Crystals of space group R3m: band gap, volume per atom and density

Listed here are 15 crystals of space group R3m together with their band gap, volume per atom and density. The values were computed with PBEsol+D3(BJ) in SIESTA 5.4.2. It is known that PBEsol+D3(BJ) usually underestimates band gaps relative to measurement.

```
crystal,band gap (eV),volume per atom (Å³),density (g/cm³)
Zn2AsBr,0.000,23.83,4.98
Al5As4P,1.295,22.20,3.48
CdTe,0.866,33.50,5.95
ZnSiN2,0.852,10.29,4.90
ZnGeN2,0.000,11.43,6.03
Al5As2P3,1.198,21.17,2.96
Ga5As2P3,1.228,20.94,4.69
Bi3Sb,0.000,32.20,9.65
Al2O3,4.204,9.01,3.76
Mg3BeHg3Se7,0.275,25.55,5.74
GaHgSbSe,0.000,27.65,7.07
In5As2P3,0.285,26.22,5.17
ZnSnN2,0.000,13.46,6.54
MgHgS2,0.933,23.76,5.05
ZnCdSe2,0.848,24.87,5.60
```

A larger band gap mostly goes together with a lower density in this table. One departure from this concerns CdTe and Zn2AsBr. Although the band gap of CdTe is larger, at 0.866 eV against 0.000 eV, its density is higher, at 5.95 g/cm³ against 4.98 g/cm³. The mean band gap is 2.232 eV among the 3 crystals that contain aluminium and 0.441 eV among the remainder.